**Crystals that contain niobium: calculated volume per atom, formation energy, longitudinal speed of sound and shear modulus**

For 12 crystals that contain niobium, the table gives the volume per atom, formation energy, longitudinal speed of sound and shear modulus as we calculate them with PET-MAD-S 1.6, using UPET.

```json
[
  {"crystal": "NbMo (Cmme)", "volume per atom (Å³)": 16.894, "formation energy (eV/atom)": -0.0354, "longitudinal speed of sound (km/s)": 4.919, "shear modulus (GPa)": 58.3},
  {"crystal": "Nb6BiSb (Pm-3)", "volume per atom (Å³)": 18.866, "formation energy (eV/atom)": -0.2020, "longitudinal speed of sound (km/s)": 5.127, "shear modulus (GPa)": 81.5},
  {"crystal": "Nb4WSi5 (R-3m)", "volume per atom (Å³)": 16.586, "formation energy (eV/atom)": -0.0962, "longitudinal speed of sound (km/s)": 5.670, "shear modulus (GPa)": 56.6},
  {"crystal": "Ta3NbC4 (C2/m)", "volume per atom (Å³)": 11.146, "formation energy (eV/atom)": -0.7285, "longitudinal speed of sound (km/s)": 5.823, "shear modulus (GPa)": 137.8},
  {"crystal": "NbW2CN2 (Pm)", "volume per atom (Å³)": 11.242, "formation energy (eV/atom)": -0.4366, "longitudinal speed of sound (km/s)": 6.202, "shear modulus (GPa)": 138.5},
  {"crystal": "NbWSi2Ge2 (C2/m)", "volume per atom (Å³)": 14.759, "formation energy (eV/atom)": -0.2150, "longitudinal speed of sound (km/s)": 6.300, "shear modulus (GPa)": 144.5},
  {"crystal": "HfTa2Nb3C6 (Cm)", "volume per atom (Å³)": 11.377, "formation energy (eV/atom)": -0.7952, "longitudinal speed of sound (km/s)": 6.478, "shear modulus (GPa)": 154.2},
  {"crystal": "TaNbN2 (Pmm2)", "volume per atom (Å³)": 10.840, "formation energy (eV/atom)": -1.3666, "longitudinal speed of sound (km/s)": 6.965, "shear modulus (GPa)": 214.6},
  {"crystal": "ZrTaNb2N4 (P-6m2)", "volume per atom (Å³)": 10.978, "formation energy (eV/atom)": -1.4788, "longitudinal speed of sound (km/s)": 7.022, "shear modulus (GPa)": 178.3},
  {"crystal": "TaNbN2 (Pc)", "volume per atom (Å³)": 10.842, "formation energy (eV/atom)": -1.3344, "longitudinal speed of sound (km/s)": 7.038, "shear modulus (GPa)": 222.8},
  {"crystal": "Nb4Al2CN (P-3m1)", "volume per atom (Å³)": 14.285, "formation energy (eV/atom)": -0.7025, "longitudinal speed of sound (km/s)": 7.090, "shear modulus (GPa)": 113.2},
  {"crystal": "NbVB4 (Immm)", "volume per atom (Å³)": 8.566, "formation energy (eV/atom)": -0.7546, "longitudinal speed of sound (km/s)": 9.041, "shear modulus (GPa)": 205.2}
]
```

In most cases, a higher longitudinal speed of sound goes with a smaller volume per atom. The tendency does not hold for Nb4Al2CN and Ta3NbC4. Although Nb4Al2CN has the higher longitudinal speed of sound of the two, 7.090 km/s against 5.823 km/s, its volume per atom of 14.285 Å³ is larger than the 11.146 Å³ of Ta3NbC4. NbMo gives the lowest longitudinal speed of sound we find in this table, 4.919 km/s, while NbVB4 gives the highest longitudinal speed of sound, 9.041 km/s.